# Crystals that contain zinc compared by Young's modulus and Drude plasma energy

Below are the Young's modulus and Drude plasma energy of 6 crystals that contain zinc, all calculated in the unnamed code at the PBEsol level.

```
crystal              Young's modulus (GPa)  Drude plasma energy (eV)
ZnPt (P4/mmm)                        195.2                      7.46
NaZnGe (P4/nmm)                       51.1                      4.96
BaZn3Ga (I4mm)                        59.3                      4.89
NbZn2 (cubic Laves)                  242.4                      3.66
Ca3ZnO (Pm-3m)                        84.5                      3.66
Ti2Zn (P6_3/mmc)                     130.0                      3.54
```

The Young's modulus is highest for NbZn2, at 242.4 GPa, and lowest for NaZnGe, at 51.1 GPa. No clear link between Young's modulus and Drude plasma energy appears in these values.